This page collects calculated volume per atom and density for 16 crystals of two elements. The calculations used PBE in the unnamed plane-wave code. The column for mean atomic mass comes from the formula alone. With PBE, calculated volumes are usually slightly above measured ones. The densities are correspondingly slightly low.

| crystal | structure | mean atomic mass (u) | volume per atom (Å³) | density (g/cm³) |
|---|---|---|---|---|
| Be2S | P6/mmm | 16.7 | 11.74 | 2.361 |
| Al2O5 | C2/m | 19.1 | 12.47 | 2.549 |
| KTi2 | fluorite | 44.9 | 27.05 | 2.759 |
| MgC | Cmcm | 18.2 | 10.41 | 2.898 |
| PN | P2_1/c | 22.5 | 10.18 | 3.670 |
| Al3As2 | R-3m | 46.2 | 19.29 | 3.973 |
| Sn3C5 | Cmmm | 52.0 | 21.60 | 3.999 |
| SiGe3 | P-4m2 | 61.5 | 22.86 | 4.467 |
| LaB6 | Pm-3m | 29.1 | 10.25 | 4.716 |
| CsGe3 | P6/mmm | 87.7 | 28.41 | 5.126 |
| Pb3Se | ReO3 type | 175.1 | 49.27 | 5.903 |
| CdS | CsCl type | 72.2 | 19.83 | 6.049 |
| La3Hf | Fm-3m | 148.8 | 32.12 | 7.693 |
| Mo3H | Im-3m | 72.2 | 14.92 | 8.037 |
| Ti2Tl | R-3m | 100.0 | 19.95 | 8.328 |
| Co5W | P4/mmm | 79.8 | 11.74 | 11.284 |

- The highest density in the table belongs to Co5W, at 11.284 g/cm³. The lowest belongs to Be2S, at 2.361 g/cm³.
- The mean atomic mass tends to follow the density. Higher values of one mostly come with higher values of the other.
- Compare Co5W (density 11.284 g/cm³, mean atomic mass 79.8 u) with Pb3Se (density 5.903 g/cm³, mean atomic mass 175.1 u). Here the crystal with the higher density has the lower mean atomic mass.
- Pb3Se is less dense than Co5W despite its heavier atoms. This comes down to volume per atom. It is 49.27 Å³ for Pb3Se and 11.74 Å³ for Co5W. Mass over volume per atom gives density, so nothing else is needed to explain it.